**Shear modulus, transverse speed of sound, mean nearest-neighbour distance and Poisson's ratio of crystals that contain oxygen**

Here I have collected shear modulus, transverse speed of sound, mean nearest-neighbour distance and Poisson's ratio for 8 crystals that contain oxygen. All values were calculated with MACE-MPA-0, using MACE 0.3.16.

```json
[
  {"crystal": "Ca4CdO5 (Immm)", "shear modulus (GPa)": 66, "transverse speed of sound (km/s)": 3.97, "mean nearest-neighbour distance (Å)": 2.3969, "Poisson's ratio": 0.24},
  {"crystal": "BaZrO3 (cubic perovskite)", "shear modulus (GPa)": 85, "transverse speed of sound (km/s)": 3.79, "mean nearest-neighbour distance (Å)": 2.3045, "Poisson's ratio": 0.26},
  {"crystal": "YGaO3 (Pnma)", "shear modulus (GPa)": 82, "transverse speed of sound (km/s)": 3.68, "mean nearest-neighbour distance (Å)": 2.0556, "Poisson's ratio": 0.30},
  {"crystal": "Sr3TaNb2O9 (P-3m1)", "shear modulus (GPa)": 75, "transverse speed of sound (km/s)": 3.45, "mean nearest-neighbour distance (Å)": 2.1913, "Poisson's ratio": 0.31},
  {"crystal": "Mg3CdO4 (Pm)", "shear modulus (GPa)": 35, "transverse speed of sound (km/s)": 3.01, "mean nearest-neighbour distance (Å)": 2.0088, "Poisson's ratio": 0.34},
  {"crystal": "TaBi2SbO8 (Immm)", "shear modulus (GPa)": 60, "transverse speed of sound (km/s)": 2.73, "mean nearest-neighbour distance (Å)": 2.0629, "Poisson's ratio": 0.32},
  {"crystal": "Sn2Sb2O7 (P2_1/c)", "shear modulus (GPa)": 13, "transverse speed of sound (km/s)": 1.72, "mean nearest-neighbour distance (Å)": 1.9735, "Poisson's ratio": 0.32},
  {"crystal": "InCu3O2 (Cmme)", "shear modulus (GPa)": 7, "transverse speed of sound (km/s)": 1.12, "mean nearest-neighbour distance (Å)": 1.9439, "Poisson's ratio": 0.45}
]
```

In most pairs of crystals, the one with the higher transverse speed of sound has the lower Poisson's ratio. Compare Mg3CdO4 and Sn2Sb2O7: transverse speed of sound 3.01 km/s and 1.72 km/s, Poisson's ratio 0.34 and 0.32. Here the crystal with the higher transverse speed of sound has the higher Poisson's ratio, against the trend. Ca4CdO5 has the highest transverse speed of sound here, at 3.97 km/s, and InCu3O2 the lowest, at 1.12 km/s.